**Calculated band gaps of crystals of space group I4/mcm**

Band gaps, calculated with LDA in ABINIT, for 6 crystals of space group I4/mcm. Values are below. Geometry came from an earlier relaxation with PBEsol, not with the method used here. Mean atomic mass is not a calculated result. It follows from the formula.

```json
[
  {"crystal": "GaPt3", "band gap (eV)": 0.00, "mean atomic mass (u)": 163.7},
  {"crystal": "AlPt3", "band gap (eV)": 0.00, "mean atomic mass (u)": 153.1},
  {"crystal": "CsPbBr3", "band gap (eV)": 1.60, "mean atomic mass (u)": 116.0},
  {"crystal": "RbInTe2", "band gap (eV)": 0.94, "mean atomic mass (u)": 113.9},
  {"crystal": "KInTe2", "band gap (eV)": 0.82, "mean atomic mass (u)": 102.3},
  {"crystal": "KHF2", "band gap (eV)": 6.83, "mean atomic mass (u)": 19.5}
]
```

Most crystals here follow one pattern. The higher the mean atomic mass, the smaller the band gap. A few break it. Compare CsPbBr3 and KInTe2. CsPbBr3 has the higher mean atomic mass, 116.0 u against 102.3 u. But its band gap is larger, 1.60 eV against 0.82 eV.